## Table of mean nearest-neighbour distance and surface energy for films that contain cadmium

Using UPET with PET-MAD-S 1.6, we computed mean nearest-neighbour distance and surface energy for 9 films that contain cadmium. The values follow.

| crystal | crystal structure | film | mean nearest-neighbour distance (Å) | surface energy (J/m²) |
|---|---|---|---|---|
| CdSnPbTe3(11-20) | P3m1 | 4.4 Å | 2.91 | 0.136 |
| HfCd(110) | P4/nmm | 4.3 Å | 2.97 | 1.485 |
| SrCdSi3(100) | I4mm | 9.3 Å | 2.64 | 0.488 |
| CdSe(110) | zinc blende | 13.2 Å | 2.61 | 0.360 |
| BaCdAsF(100) | P4/nmm | 6.6 Å | 2.60 | 0.714 |
| CdHgS2(11-20) | R3m | 8.3 Å | 2.48 | 0.332 |
| CdF2(110) | fluorite | 3.8 Å | 2.22 | 0.605 |
| Cd2HgSeS2(11-20) | P3m1 | 8.5 Å | 2.50 | 0.329 |
| Cd2HgF6(100) | Immm | 7.7 Å | 2.29 | 0.633 |

Sorting by the mean nearest-neighbour distance gives no clear trend in the surface energy.